Crystals of space group Pm-3m: formation energy and lattice parameter a

This table covers 9 crystals of space group Pm-3m. It shows formation energy and lattice parameter a. Each value is an MS-B86bl result from VASP.

```
crystal	formation energy (eV/atom)	a (Å)
Ta3MoC4	-0.383	4.435
CoPd3Si8	-0.252	5.640
Pd3RuSi8	-0.244	5.714
Pd3PtSi8	-0.236	5.768
NiPd3Si8	-0.202	5.681
TiPd3Si8	-0.092	5.829
GaIn3As4	-0.002	5.620
TaMo3C4	0.014	4.384
Ga3InAs4	0.017	5.457
```

Ga3InAs4 has the highest formation energy in the table, at 0.017 eV/atom. Ta3MoC4 has the lowest formation energy, at -0.383 eV/atom. No clear link between lattice parameter a and formation energy appears here. Compare CoPd3Si8 with GaIn3As4. Their lattice parameter a values, 5.640 Å and 5.620 Å, nearly match. Their formation energy values, -0.252 eV/atom and -0.002 eV/atom, clearly do not.